## Table of ionisation energy and band gap for films that contain sodium

Below are 11 films that contain sodium. For each, the ionisation energy and band gap are given. The values come from LAK calculations in VASP. The crystal structures were relaxed beforehand with a different method, PBEsol.

| crystal | crystal structure | film | ionisation energy (eV) | band gap (eV) |
|---|---|---|---|---|
| NaMgAs(100) | P4/nmm | 10.9 Å | 4.387 | 1.32 |
| NaNO2(100) | Imm2 | 5.3 Å | 5.619 | 2.72 |
| NaCl(110) | rock salt | 7.9 Å | 6.728 | 5.13 |
| Na2PS3(110) | C2/m | 11.1 Å | 5.342 | 3.52 |
| NaAsF6(001) | – | 8 Å, F at the surface | 10.502 | 6.29 |
| NaZnP(100) | P4/nmm | 12.0 Å | 3.959 | 1.37 |
| Na2BiSbS4(11-20) | – | 8 Å, Sb at the surface | 5.024 | 2.21 |
| NaC(110) | I4_1/acd | 11.9 Å | 5.225 | 3.50 |
| NaBeAs(11-20) | P6_3/mmc | 5.7 Å | 4.678 | 1.59 |
| NaBiS2(11-20) | – | 8 Å, Bi at the surface | 4.984 | 2.21 |
| Na3Bi(10-10) | P6_3/mmc | 4.7 Å | 2.766 | 0.22 |

There is a positive tendency. Where the band gap is larger, the ionisation energy is mostly higher too. An exception: Na2PS3(110) has a larger band gap than NaNO2(100) (3.52 eV against 2.72 eV). Its ionisation energy is lower all the same (5.342 eV against 5.619 eV). NaAsF6(001) has the largest band gap in the table, 6.29 eV. Na3Bi(10-10) has the smallest band gap, 0.22 eV. The mean band gap is 1.55 eV for the 3 crystals that contain bismuth, and 3.18 eV for the rest.